### Calculated band gap, ionisation energy and electron affinity of single layers

This table contains 12 single layers together with their band gap, ionisation energy and electron affinity, each calculated with PBE+D3(BJ) as implemented in VASP.

| crystal | band gap (eV) | ionisation energy (eV) | electron affinity (eV) |
|---|---|---|---|
| SnP2S6 | 1.4 | 6.2 | 4.83 |
| BiSbN2F2 | 1.8 | 6.4 | 4.58 |
| Ti2Sn3S10 | 0.9 | 6.4 | 5.49 |
| GaCuBr4 | 0.4 | 5.1 | 4.67 |
| LiBiBr2Cl2 | 3.1 | 6.7 | 3.66 |
| AlCuI4 | 0.6 | 4.7 | 4.16 |
| Sc2CdSe4 | 1.3 | 5.4 | 4.12 |
| CuCl2 | 0.2 | 6.6 | 6.38 |
| ZrHf2S6 | 1.1 | 6.4 | 5.20 |
| NiBr2 | 0.8 | 5.9 | 5.15 |
| AlAgCl4 | 3.2 | 6.4 | 3.17 |
| Hf2TiS6 | 0.6 | 6.1 | 5.56 |

In general, the band gap is smaller where the electron affinity is larger. An exception is Ti2Sn3S10: its electron affinity is larger than that of GaCuBr4 (5.49 eV against 4.67 eV), yet its band gap is larger (0.9 eV against 0.4 eV).

Averaged over the 4 crystals that contain sulfur, the electron affinity is 5.27 eV, while the other crystals give a mean of 4.49 eV. With 6.38 eV, the electron affinity of CuCl2 is the largest in the set. With 3.17 eV, that of AlAgCl4 is the smallest. Although the electron affinity of BiSbN2F2 (4.58 eV) is close to that of GaCuBr4 (4.67 eV), their band gap differs markedly: 1.8 eV against 0.4 eV.